# Table of band gap, lattice parameter c and lattice parameter b for crystals of space group P2/c that contain oxygen

This update covers 19 crystals of space group P2/c that contain oxygen, with the band gap, lattice parameter c and lattice parameter b of each calculated with PBE in VASP.

| crystal | band gap (eV) | c (Å) | b (Å) |
|---|---|---|---|
| ZrSnO4 | 3.3 | 6.0759 | 5.704 |
| ZrTiO4 | 2.8 | 5.8341 | 5.536 |
| ZrWO4 | 0.0 | 5.7699 | 5.732 |
| LaNbO4 | 3.4 | 5.5199 | 5.755 |
| Na3SbO4 | 2.1 | 5.5161 | 6.677 |
| LaTaO4 | 3.9 | 5.5115 | 5.771 |
| NbBiO4 | 2.3 | 5.4100 | 5.738 |
| YNbO4 | 3.4 | 5.3391 | 5.487 |
| LuTaO4 | 4.3 | 5.2485 | 5.755 |
| TaAuO4 | 0.0 | 5.2252 | 6.141 |
| ScTaO4 | 4.0 | 5.1564 | 5.757 |
| ZnTeO4 | 0.6 | 5.1203 | 5.767 |
| HfWO4 | 0.0 | 5.0557 | 5.773 |
| MgWO4 | 3.3 | 4.9809 | 5.752 |
| TaAlO4 | 3.6 | 4.9301 | 5.516 |
| TiWO4 | 0.0 | 4.8939 | 5.644 |
| ZnSeO4 | 0.4 | 4.8508 | 5.625 |
| WMoO4 | 0.0 | 4.7678 | 5.719 |
| SiGeO4 | 2.9 | 4.6733 | 5.248 |

At the top end of the lattice parameter b column is Na3SbO4 (6.677 Å), and at the bottom end is SiGeO4 (5.248 Å). As far as this table goes, the lattice parameter c and the lattice parameter b look unrelated. For TiWO4 5.644 Å, ZrWO4 5.732 Å, HfWO4 5.773 Å, with one element swapped for the next one down the group, the lattice parameter b increases step by step.